Worked example: gap between filled and empty levels and distance to the site's neighbours of point defects in crystals that contain lanthanum

The table below lists the gap between filled and empty levels and distance to the site's neighbours of 10 point defects in crystals that contain lanthanum. All values were calculated with PBEsol in the unnamed plane-wave code.

```
crystal,crystal structure,defect,gap between filled and empty levels (eV),mean distance to neighbours (Å)
LaVO4,I4_1/amd,12.5% W,0.00,1.78
LiLa2FeO6,R-3,"Sr-doped, cell of 40 atoms",0.00,2.66
LaBi2IO4,P4/mmm,"Pb-doped, cell of 32 atoms",0.00,2.36
Ba2LaTaO6,R-3,4.17% F,0.00,2.23
LaYAl2O6,R32,"Si-doped, cell of 40 atoms",0.00,1.80
La2MgGeO6,R-3,"Sb-doped, cell of 70 atoms",0.20,2.07
BaLa2PdO5,P4/mbm,"Se-doped, cell of 36 atoms",2.09,2.29
LiLaTi2O6,Pmm2,"Hf-doped, cell of 40 atoms",2.22,2.04
LaCO,C2/m,"Y-doped, cell of 24 atoms",2.84,2.30
La3NbO7,Pnma,"Y-doped, cell of 44 atoms",2.95,2.31
```

A clear link between gap between filled and empty levels and distance to the site's neighbours is not apparent in this set of crystals.